# Maximum atomic spin moments of crystals that contain tin

We calculate the maximum atomic spin moments of 10 crystals that contain tin with PBE in Quantum ESPRESSO and collect the values in the table below. A relaxation with PBEsol provides the crystal structures used here. The mean atomic mass does not come from the calculations. It follows from the formula.

```
crystal            max. spin moment of an atom (μB)  mean atomic mass (u)
Co3Sn2 (R-3m)                                 0.516                  82.8
Sr2RuSnO6 (I4/m)                              1.068                  49.1
Co3Cu3Sn2 (Pmm2)                              1.137                  75.6
Co7Pd2Sn3 (P3m1)                              1.773                  81.8
FeCoSn2 (P6/mmm)                              1.915                  88.0
Fe3Ni3Sn2 (P-6m2)                             2.291                  72.6
CoSnO3 (R32)                                  2.455                  45.1
Mn3Co3Sn2 (P4mm)                              2.670                  72.4
MnCoSn2O6 (R3)                                3.945                  44.7
MnSnO3 (R-3)                                  4.020                  44.3
```

The maximum atomic spin moment ranges from 0.516 μB for Co3Sn2 to 4.020 μB for MnSnO3. Crystals with a larger maximum atomic spin moment mostly have a lower mean atomic mass.

FeCoSn2 and Sr2RuSnO6 go against this tendency: FeCoSn2 has the larger maximum atomic spin moment (1.915 μB against 1.068 μB), yet its mean atomic mass is higher (88.0 u against 49.1 u). Of the crystals, 3 contain manganese. Their mean maximum atomic spin moment is 3.545 μB, compared with 1.594 μB for the rest.